Outward shift of the neighbours and maximum shift of a host atom across point defects in crystals that contain phosphorus, calculated values

The outward shift of the neighbours and maximum shift of a host atom of 19 point defects in crystals that contain phosphorus are tabulated below. I obtained them from calculations with GFN1-xTB, carried out in tblite.

| crystal | crystal structure | defect | mean outward shift of neighbours (Å) | max. shift of a host atom (Å) |
|---|---|---|---|---|
| In4AsP3 | P-43m | P vacancy, cell of 31 atoms | -0.449 | 0.52 |
| AlIn4P5 | R3m | P vacancy (site 3 of 5), cell of 29 atoms | -0.366 | 0.60 |
| InP | zinc blende | P-on-In antisite, cell of 32 atoms | -0.329 | 0.33 |
| AlIn4AsP4 | R3m | P-on-In antisite (site 4 of 4), cell of 30 atoms | -0.219 | 0.49 |
| BP | Imm2 | B-on-P antisite, −1.2% biaxial strain in the (110) plane, cell of 32 atoms | -0.212 | 0.22 |
| In4SbP3 | P-43m | P-on-Sb antisite, cell of 32 atoms | -0.183 | 0.18 |
| In3AsP2 | I-4m2 | As-on-In antisite (next to 4 P), cell of 30 atoms | -0.134 | 0.13 |
| AlIn2P3 | P3m1 | P-on-Al antisite, cell of 24 atoms | -0.052 | 0.23 |
| Al4As3P | R3m | P-on-As antisite (site 1 of 3), cell of 32 atoms | -0.050 | 0.05 |
| Al3GaAs2P2 | Cm | P-on-As antisite (next to 2 Al and 2 Ga), cell of 32 atoms | -0.050 | 0.06 |
| In6As5P | Cm | P-on-As antisite (site 4 of 5), cell of 36 atoms | -0.048 | 0.05 |
| Ga7SbAs5P | R3m | P-on-As antisite (site 3 of 5), cell of 42 atoms | -0.043 | 0.06 |
| Al3As2P | Imm2 | As-on-P antisite, cell of 30 atoms | 0.054 | 0.06 |
| AlGa4InP6 | P3m1 | In-on-Ga antisite (site 2 of 4), cell of 36 atoms | 0.158 | 0.17 |
| B8PN7 | Cm | B vacancy (site 3 of 8), cell of 47 atoms | 0.170 | 0.20 |
| AlGaAsP | R3m | As-on-Al antisite, cell of 28 atoms | 0.207 | 0.60 |
| Al5In2AsP6 | R3m | In-on-Al antisite (site 1 of 5), cell of 42 atoms | 0.221 | 0.28 |
| AlB3P4 | P-4m2 | P-on-B antisite (site 2 of 2), cell of 32 atoms | 0.275 | 0.29 |
| Al8AsP7 | Pmm2 | Al vacancy (site 5 of 6), cell of 31 atoms | 0.355 | 0.78 |

Comparing outward shift of the neighbours with maximum shift of a host atom across these crystals gives no recognisable trend.